For 7 crystals that contain rhenium, we calculated the minimum optical phonon frequency and formation energy with PBE+D3(BJ), using GPAW 26.7.0, and collect the results here.

\begin{tabular}{lrrr}
\hline
crystal & structure & min. optical phonon at Γ (cm⁻¹) & formation energy (eV/atom) \\
\hline
TaReS4 & Pm & 131 & -1.029 \\
ReMoSe4 & P-6m2 & 31 & -0.387 \\
ReSnS4 & P-6m2 & 30 & -0.282 \\
ReSeS & P-3m1 & 24 & -0.271 \\
ReSeS & P6\_3mc & 25 & -0.267 \\
ReSeS & R3m & 157 & -0.266 \\
ReSeS & P-6m2 & 30 & -0.248 \\
\hline
\end{tabular}

Of all entries, ReSeS (R3m) has the highest minimum optical phonon frequency, at 157 cm⁻¹, and ReSeS (P-3m1) the lowest, at 24 cm⁻¹. No clear link between minimum optical phonon frequency and formation energy appears in these data.